I ran PBE+D3 calculations in Quantum ESPRESSO for 8 crystals of two elements, and the table gives the resulting band gap and refractive index. All structures had been relaxed with PBEsol first, and the calculations here were done on those. The mean atomic mass was not a result of the calculations but followed from the formula.

```
crystal	mean atomic mass (u)	band gap (eV)	long-wavelength refractive index
MgO (wurtzite)	20.15	3.5	1.734
LuF3 (P-3m1)	57.99	7.8	1.540
KCl (rock salt)	37.27	5.3	1.531
AgCl (rock salt)	71.66	0.9	2.295
RbCl (rock salt)	60.46	5.1	1.535
GaN (wurtzite)	41.87	2.0	2.400
SiC (zinc blende)	20.05	1.4	2.635
Mg3P2 (P-3m1)	26.97	1.2	3.027
```

Crystals with a higher refractive index mostly had a smaller band gap. This did not hold for SiC compared with AgCl. With a higher refractive index of 2.635 against 2.295, SiC still had a larger band gap, 1.4 eV against 0.9 eV.